**Table of maximum atomic spin moment and band gap on the k-point mesh for crystals of space group P6_3/mmc**

The maximum atomic spin moment and band gap on the k-point mesh of 13 crystals of space group P6_3/mmc were calculated with r2SCAN, using VASP, and are collected in the table. The crystal structures had previously been relaxed with PBE+U. A gap below 0.1 eV counts as zero.

```
crystal      max. spin moment of an atom (μB)  gap on the k-point mesh (eV)
Zn2In2Co2O7                               2.7                          0.00
CsK2Ni2F9                                 1.0                          0.00
Mn4AlGaO7                                 4.4                          0.00
Mn2GaBiO5                                 4.5                          0.56
Ni2AgAuO4                                 1.2                          0.00
Zn2CrGaO5                                 3.0                          1.81
K2Na2V2O7                                 0.0                          3.56
RbK2Ni3F9                                 1.7                          3.32
Zn4CrAlO7                                 3.0                          1.92
K3VGe2O7                                  1.9                          0.00
Zn4CrGaO7                                 3.0                          1.46
Zn4CrInO7                                 2.9                          0.00
Ba3Cr2MoO9                                2.7                          1.52
```

Along Zn4CrAlO7 1.92 eV, Zn4CrGaO7 1.46 eV, Zn4CrInO7 0.00 eV, where one element moves down its group, the band gap on the k-point mesh falls throughout. The band gap on the k-point mesh does not follow the maximum atomic spin moment in any evident way in these data. Calculations of this kind do not show whether all of these crystals can be made, and some exist only on paper.